**Calculated minimum direct gaps for crystals of space group Pm**

What follows is a table of minimum direct gaps for 11 crystals of space group Pm, computed with PBEsol in FLEUR. For the crystal structures, a relaxation with another method, PBE, was done first. Unlike the other columns, the mean atomic mass is simply worked out from the formula and is not a computed result.

| crystal | minimum direct gap (eV) | mean atomic mass (u) |
|---|---|---|
| ScAl2GaN4 | 3.184 | 28.1 |
| YAl3N4 | 2.876 | 28.2 |
| YScAl2N4 | 2.562 | 30.5 |
| ScAl2InN4 | 2.200 | 33.7 |
| MgCdPb2O4 | 2.049 | 76.9 |
| Sc3AlN4 | 1.629 | 27.2 |
| ZnCd3Se3S | 0.529 | 83.9 |
| BeCd2HgTe4 | 0.479 | 118.1 |
| Y3Sc4InN8 | 0.439 | 42.1 |
| BeCd2HgSe4 | 0.360 | 93.8 |
| Ge2TeS | 0.223 | 76.2 |

The minimum direct gap is largest for ScAl2GaN4 (3.184 eV) and smallest for Ge2TeS (0.223 eV). The minimum direct gap and the mean atomic mass mostly move in opposite directions here, with a larger minimum direct gap usually meaning a lower mean atomic mass.

An example that does not fit is YScAl2N4, whose minimum direct gap of 2.562 eV is larger than the 1.629 eV of Sc3AlN4, while its mean atomic mass, at 30.5 u, is higher than the 27.2 u of Sc3AlN4. Another pair that does not fit is BeCd2HgTe4 and Ge2TeS. Although BeCd2HgTe4 has the larger minimum direct gap, at 0.479 eV versus 0.223 eV, its mean atomic mass is higher: 118.1 u against 76.2 u for Ge2TeS. Averaged over the 5 crystals that contain aluminium, the minimum direct gap is 2.490 eV. For the remaining crystals the mean is 0.680 eV.